**Crystals that contain strontium: calculated density and volume per atom**

Using PET-OMat-S+D3(BJ) as implemented in UPET 0.3.1, we computed the density and volume per atom of 11 crystals that contain strontium. The table below summarizes these values. Unlike the other columns, the mean atomic mass comes from the formula rather than from the calculations.

```
crystal,structure,density (g/cm³),mean atomic mass (u),volume per atom (Å³)
SrCl2,Pnnm,2.7,52.8,33.10
SrAl2S4,Cccm,2.8,38.5,22.86
Sr2SeS,P4/mmm,4.2,71.6,28.49
SrSe,rock salt,4.6,83.3,30.06
SrTe,rock salt,4.9,107.6,36.32
Ba3SrNb2O9,P6_3/mmc,5.4,55.3,16.88
Ba3SrO4,Pm-3m,5.7,70.5,20.60
Sr2HfTiO6,Amm2,6.3,49.8,13.15
BaSrMnWO6,R-3m,6.8,56.0,13.75
BaSrZrHfO6,Pmmm,6.8,59.1,14.44
KSrHfBiO6,F-43m,7.0,61.0,14.38
```

As a rule, though not without exceptions, a higher density goes along with a smaller volume per atom in this set. An exception is SrTe: its density is higher than that of SrAl2S4 (4.9 g/cm³ against 2.8 g/cm³), yet its volume per atom is larger (36.32 Å³ against 22.86 Å³). In SrTe the mean atomic mass is 107.6 u, while in SrAl2S4 it is 38.5 u. This difference accounts for the greater density of SrTe, even though its volume per atom is larger. Another case that runs against the trend involves KSrHfBiO6 and Sr2HfTiO6. Although the density of KSrHfBiO6 is higher (7.0 g/cm³ versus 6.3 g/cm³), its volume per atom (14.38 Å³) is larger than that of Sr2HfTiO6 (13.15 Å³). That KSrHfBiO6 is denser than Sr2HfTiO6 despite its larger volume per atom is explained by the mass of its atoms, which average 61.0 u against 49.8 u. It should be kept in mind that the calculations say nothing about whether each of these crystals can actually be made, and some are known only on paper.